Calculated maximum atomic spin moments, crystals of space group P-3m1

For 9 crystals of space group P-3m1, the maximum atomic spin moments were calculated with RPBE in SIESTA 5.4.2 and collected in the table below. All crystal structures came from an earlier relaxation with PBE. Unlike the other columns, the mean atomic mass came directly from the formula of each crystal.

\begin{tabular}{lrr}
\hline
crystal & mean atomic mass (u) & max. spin moment of an atom (μB) \\
\hline
Mn2CoO3 & 36.1 & 4.407 \\
CrFeS2 & 43.0 & 3.010 \\
Mn3CdTe4 & 98.5 & 4.175 \\
MnFe2Ni9 & 57.9 & 3.413 \\
Fe3Co4Ni2Si3 & 50.4 & 2.893 \\
Hf2CrN3 & 75.2 & 2.130 \\
Mn2FeO3 & 35.6 & 4.426 \\
Mn2NiO3 & 36.1 & 4.366 \\
CoCu & 61.2 & 1.644 \\
\hline
\end{tabular}

The maximum atomic spin moment ranged from 1.644 μB for CoCu to 4.426 μB for Mn2FeO3. In most pairs of crystals, the one with the larger maximum atomic spin moment had the lower mean atomic mass. Not every pair followed it. Mn3CdTe4 had a larger maximum atomic spin moment than Fe3Co4Ni2Si3 (4.175 μB against 2.893 μB), but a mean atomic mass of 98.5 u, which was higher than the 50.4 u of Fe3Co4Ni2Si3. The mean maximum atomic spin moment was 4.157 μB for the 5 crystals that contain manganese and 2.419 μB for the rest.